Point defects in crystals that contain antimony: density of states near the Fermi level and change in volume per atom

The following 10 point defects in crystals that contain antimony are listed with their density of states near the Fermi level and change in volume per atom, as calculated in VASP 6.6.1 with r2SCAN+rVV10.

| crystal | crystal structure | defect | DOS within 0.4 eV of the Fermi level (states/eV per atom) | change in volume (%) |
|---|---|---|---|---|
| Sb2Te3 | Immm | 8.33% Bi | 0.56 | 0.213 |
| LaPd2Sb2 | P4/nmm | 25% Ge | 0.43 | -3.709 |
| Zr5SiSb3 | P6_3/mcm | 16.7% Sn | 0.41 | 0.192 |
| AuSb2 | Pa-3 | 12.5% Sn | 0.38 | -0.614 |
| YSb | rock salt | 25% Sn | 0.31 | 0.155 |
| Ag3Sb | Pmmn | 25% Si, +2% biaxial strain in the (010) plane | 0.24 | -1.969 |
| GaBSb2 | R3m | 14.3% Sn | 0.23 | 1.998 |
| AlAgSb2Te5 | P3m1 | Sn-doped, cell of 36 atoms | 0.23 | 1.513 |
| Ge2Sb2Te5 | P-3m1 | Au-doped, cell of 36 atoms | 0.20 | -0.430 |
| ScGeSbTe4 | R3m | Hg-doped, cell of 28 atoms | 0.13 | -0.314 |

Change in volume per atom and density of states near the Fermi level show no clear relation in this table. The change in volume per atom of GaBSb2 with 14.3% Sn, 1.998 %, is the largest in the table. That of LaPd2Sb2 with 25% Ge, -3.709 %, is the smallest.